Table: surface energy and mean nearest-neighbour distance of films with (010) faces that contain oxygen

Below: surface energy and mean nearest-neighbour distance for 14 films with (010) faces that contain oxygen, as calculated with SevenNet-0 in SevenNet.

```
crystal         crystal structure    film  surface energy (J/m²)  mean nearest-neighbour distance (Å)
SrCa4O5(010)                 C2/m   6.8 Å                  1.186                                2.250
La2ScInO6(010)             P2_1/c   8.6 Å                  1.017                                2.154
Mg2ZnO3(010)                 Immm   8.5 Å                  0.787                                2.112
In2O3(010)                   Pbcn   5.5 Å                  1.063                                2.103
Hf3O8(010)                   Cmmm  16.8 Å                  0.822                                2.067
HfSnO4(010)                  Cmmm   3.4 Å                  1.705                                2.051
RbAlO2(010)                Pna2_1  11.9 Å                  1.063                                2.020
TiO(010)                     C2/m   8.3 Å                  0.772                                2.013
MgZnO2(010)                  C2/m   6.0 Å                  1.709                                2.009
La2MgTiO6(010)             P2_1/c   5.6 Å                  0.907                                2.002
ThZrTiO6(010)                  Cm   3.9 Å                  0.706                                1.947
TiO2(010)                    Pbca   9.2 Å                  0.747                                1.864
Ge2N2O(010)                    Cc  10.8 Å                  1.339                                1.808
Si2N2O(010)                Cmc2_1   8.3 Å                  2.121                                1.654
```

Of the crystals in the table, Si2N2O(010) had the highest surface energy (2.121 J/m²) and ThZrTiO6(010) the lowest surface energy (0.706 J/m²). Comparing the surface energy with the mean nearest-neighbour distance gave no clear pattern for this set. For the 4 crystals that contain titanium, the mean surface energy came to 0.783 J/m². For the remaining crystals it came to 1.281 J/m².